Below are calculated values for 11 point defects in crystals that contain arsenic. The table gives the change in volume per atom and distance to the site's neighbours, computed with PBEsol in the unnamed plane-wave code.

```
crystal,crystal structure,defect,change in volume (%),mean distance to neighbours (Å)
GaAs,zinc blende,12.5% Sb,6.06,2.7023
Ga2InAs3,Cm,"25% Sn, +0.8% biaxial strain in the (10-10) plane",3.91,2.6580
AlInAs2,I-42d,25% Pb,2.56,2.7864
Ga5As3P2,R3m,"Bi-doped, cell of 40 atoms",1.78,2.6063
Ga2SbAs,Pmm2,8.33% Sn,0.78,2.6011
Ag3AsS4,Pmn2_1,"Ge-doped, cell of 32 atoms",-0.23,2.2353
In3AsP2,Imm2,20% Si,-0.25,2.5553
ZnCdSi2As4,I-4,"Ag-doped, cell of 40 atoms",-0.51,2.5112
In6As5P,P3m1,"Ga-doped, cell of 48 atoms",-0.87,2.4718
Zn2Sn2Sb3As,C2,"Si-doped, cell of 32 atoms",-1.75,2.5681
Ga3SbAs2,P3m1,12.5% C,-5.26,2.0483
```

At the top of the range in change in volume per atom is GaAs with 12.5% Sb, with 6.06 %. At the bottom is Ga3SbAs2 with 12.5% C, with −5.26 %. In general, a larger change in volume per atom goes with a larger distance to the site's neighbours. Ge-doped Ag3AsS4 and Si-doped Zn2Sn2Sb3As break the tendency. With −0.23 %, Ge-doped Ag3AsS4 has a larger change in volume per atom than Si-doped Zn2Sn2Sb3As, which has −1.75 %. Yet the distance to the site's neighbours of Ge-doped Ag3AsS4, 2.2353 Å, is smaller than that of Si-doped Zn2Sn2Sb3As, 2.5681 Å.